# Calculated minimum direct gaps for crystals of space group Pm-3m that contain oxygen

We calculated the minimum direct gaps of 9 crystals of space group Pm-3m that contain oxygen with HSE06@PBE, using GPAW. The results are listed below. The crystal structures were relaxed with r2SCAN before these calculations. The column for mean atomic mass comes from the formula, not from the calculations.

| crystal | minimum direct gap (eV) | mean atomic mass (u) |
|---|---|---|
| K3IO | 2.590 | 52.0 |
| ZrHf3O8 | 5.360 | 62.9 |
| Ca3ZnO4 | 2.724 | 31.2 |
| Hf3SnO8 | 2.176 | 65.2 |
| Na3ClO | 3.727 | 24.1 |
| K3BrO | 2.417 | 42.6 |
| K3AuO | 1.925 | 66.1 |
| Li3BrO | 5.990 | 23.3 |
| Rb3BrO | 1.837 | 70.5 |

Crystals with a higher mean atomic mass mostly have a smaller minimum direct gap. ZrHf3O8 and Ca3ZnO4 run counter to this tendency. The mean atomic mass of ZrHf3O8 (62.9 u) exceeds that of Ca3ZnO4 (31.2 u), whereas the minimum direct gap of ZrHf3O8 (5.360 eV) is larger than that of Ca3ZnO4 (2.724 eV). Of all entries, Li3BrO has the largest minimum direct gap (5.990 eV) and Rb3BrO the smallest minimum direct gap (1.837 eV).